The following table holds change in volume per atom, density of states near the Fermi level and distance to the site's neighbours of 8 point defects in crystals that contain niobium, as computed with PBEsol in VASP 6.6.1.

| crystal | crystal structure | defect | change in volume (%) | DOS within 0.4 eV of the Fermi level (states/eV per atom) | mean distance to neighbours (Å) |
|---|---|---|---|---|---|
| Nb3Pt | Pm-3n | Ti-doped, cell of 32 atoms | -0.3 | 1.01 | 2.96 |
| NbC | rock salt | 25% Si | 12.6 | 0.44 | 2.31 |
| TiNbSi2Ge2 | C2 | 25% W | -0.9 | 0.34 | 2.71 |
| TiNbAlC | P-3m1 | 12.5% N | -0.5 | 0.34 | 2.15 |
| TaNb3As2P2 | C2 | 12.5% Se | 0.6 | 0.27 | 2.59 |
| NbSi2C3 | P3m1 | 25% Y | 2.8 | 0.26 | 2.26 |
| NbAl3 | I4/mmm | Sn-doped, cell of 36 atoms | 1.1 | 0.18 | 2.88 |
| TaNbAl6 | C2/m | Ga-doped, cell of 24 atoms | 0.0 | 0.17 | 2.81 |

NbC with 25% Si has the largest change in volume per atom in the table, at 12.6 %, and TiNbSi2Ge2 with 25% W the smallest, at -0.9 %. The density of states near the Fermi level does not follow the change in volume per atom in any clear way here. Mean change in volume per atom: 5.0 % for the 3 crystals that contain carbon, 0.1 % for all others.